# Results for crystals that contain magnesium: formation energy and band gap

I have now computed formation energy and band gap for 12 crystals that contain magnesium with r2SCAN, running VASP, and the results are collected in the following table.

| crystal | formation energy (eV/atom) | band gap (eV) |
|---|---|---|
| La4Mg3InAg8 (Pm-3m) | -0.30 | 0.00 |
| Mg4Ag3Au (Im-3m) | -0.33 | 0.00 |
| MgCuP (P4/nmm) | -0.49 | 0.42 |
| MgGeSnS3 (P3m1) | -0.68 | 0.42 |
| MgCd4HgSeS5 (Cm) | -0.82 | 1.43 |
| Mg3Cu3SeS5 (P3m1) | -0.87 | 0.00 |
| Mg3Cd3Te4S2 (Pm) | -0.89 | 1.28 |
| MgInSiN3 (Cc) | -0.96 | 2.52 |
| MgHfN2 (I-42d) | -1.57 | 2.94 |
| MgCuO2 (P2_1/m) | -1.80 | 0.00 |
| Mg2ZnO3 (P6_3mc) | -2.51 | 2.63 |
| Li2MgZrO4 (I-4m2) | -3.01 | 3.66 |

Of the crystals in the table, La4Mg3InAg8 has the highest formation energy (-0.30 eV/atom) and Li2MgZrO4 the lowest formation energy (-3.01 eV/atom). Broadly, a crystal with a larger band gap has a lower formation energy in these results.

I note an exception in MgCd4HgSeS5 compared with MgCuO2: its band gap is larger (1.43 eV versus 0.00 eV), while its formation energy is higher (-0.82 eV/atom versus -1.80 eV/atom). For the 3 entries that contain oxygen, I get a mean formation energy of -2.44 eV/atom. The other crystals give a mean of -0.77 eV/atom.